This table covers 16 crystals that contain aluminium. Their minimum direct gap and formation energy were obtained from calculations with r2SCAN in the unnamed code.

```
crystal             minimum direct gap (eV)  formation energy (eV/atom)
Sr2NbAlO6 (Fm-3m)                      3.50                     -3.2981
Al2GaB3P6 (P3m1)                       1.06                     -0.2764
AlGa2InAs4 (P3m1)                      0.71                     -0.4520
Al2O3 (R-3)                            6.92                     -3.2319
AlIn5N6 (P31m)                         0.61                     -0.3354
GaAlSb2 (I-42d)                        1.21                     -0.2490
AlGa2InP4 (R3m)                        1.34                     -0.5141
Al4GaSb5 (Imm2)                        1.50                     -0.2584
Al2Ga5InN8 (P-42m)                     2.27                     -0.7910
Al4As2PN (Cm)                          0.50                     -0.6896
AlGa2N3 (C2/m)                         1.51                     -0.5793
Al2CO (P-6m2)                          2.46                     -1.3915
AlSb (wurtzite)                        1.40                     -0.2628
CaAl4As4Se (R3m)                       1.64                     -0.8305
AlGa3P4 (P-4m2)                        1.91                     -0.5786
GaAlN2 (R3m)                           3.21                     -1.1235
```

- GaAlSb2 shows the highest formation energy in the table (-0.2490 eV/atom), while Sr2NbAlO6 shows the lowest formation energy (-3.2981 eV/atom).
- On the whole, the minimum direct gap falls as the formation energy rises, though the trend admits exceptions.
- Al4GaSb5 has a higher formation energy than Al4As2PN (-0.2584 eV/atom against -0.6896 eV/atom), yet its minimum direct gap is larger, at 1.50 eV against 0.50 eV.
- Averaged over the 3 crystals that contain oxygen, the formation energy is -2.6405 eV/atom, compared with -0.5339 eV/atom for the remaining entries.

The results say nothing about whether all of these crystals can be produced, and some are purely hypothetical.